For 11 crystals that contain indium, band gaps were calculated with PBE using FLEUR MaX-R8.1. The results are tabulated below. Structural relaxation preceded these calculations and was done with PBEsol. The mean atomic mass is not a calculated result but follows from the formula.

```
crystal             band gap (eV)  mean atomic mass (u)
SrInAs (P3m1)                 0.4                  92.5
In2Ni3Ag (P-6m2)              0.0                  85.6
Ga2InN3 (Cm)                  0.7                  49.4
InCoCuAg (P3m1)               0.0                  86.3
In3AsP2 (P3m1)                0.2                  80.2
In2PN (P-4m2)                 0.0                  68.7
ScGaInN3 (Cm)                 1.1                  45.3
InAg3 (Cu3Au type)            0.0                 109.6
Sc4InN5 (R-3m)                0.5                  36.5
MnInAgPd (F-43m)              0.0                  96.0
AlIn4N5 (R-3m)                0.6                  55.6
```

Crystals with a higher mean atomic mass mostly have a smaller band gap. An exception: the mean atomic mass of SrInAs is higher than that of In2PN (92.5 u against 68.7 u), whereas its band gap is larger (0.4 eV against 0.0 eV). Ga2InN3 is a further exception: its mean atomic mass is higher than that of Sc4InN5 (49.4 u against 36.5 u), yet its band gap is larger (0.7 eV against 0.5 eV). Separating the 4 crystals that contain silver gives a mean band gap of 0.0 eV for them and 0.5 eV for the rest.

With PBE, calculated band gaps usually come out smaller than measured ones.